### Mean nearest-neighbour distance and lattice parameter c of crystals of the NiAs type

Calculated mean nearest-neighbour distance and lattice parameter c are given for 17 crystals of the NiAs type. The calculations were done with LDA in GPAW 26.7.0.

```
crystal  mean nearest-neighbour distance (Å)  c (Å)
ScTe                                  2.8762   6.88
GaBi                                  2.9238   7.22
TiGe                                  2.5714   6.39
GaSb                                  2.8351   6.99
MgO                                   2.0941   5.05
LaH                                   2.5728   6.60
CoPd                                  2.5746   8.33
PdS                                   2.4893   5.59
TiAs                                  2.5570   6.03
MgSe                                  2.6999   6.32
NiS                                   2.3194   5.01
PbS                                   2.9362   7.21
GaAs                                  2.6456   6.33
AlP                                   2.5000   5.72
TaN                                   2.2035   5.81
TiS                                   2.4312   6.35
VN                                    2.0331   5.22
```

Crystals with a larger mean nearest-neighbour distance mostly have a larger lattice parameter c as well. This is a tendency, not a strict rule. Against this tendency, the lattice parameter c of ScTe (6.88 Å) is smaller than that of CoPd (8.33 Å), although ScTe has a larger mean nearest-neighbour distance (2.8762 Å against 2.5746 Å). At the top of the range in mean nearest-neighbour distance stands PbS, with 2.9362 Å. At the bottom stands VN, with 2.0331 Å. Consider GaAs 2.6456 Å, GaSb 2.8351 Å, GaBi 2.9238 Å. One element is replaced by the next one down its group. The mean nearest-neighbour distance rises every time. Compare TiGe and CoPd. Their mean nearest-neighbour distance is close (2.5714 Å, 2.5746 Å). Their lattice parameter c clearly differs (6.39 Å, 8.33 Å).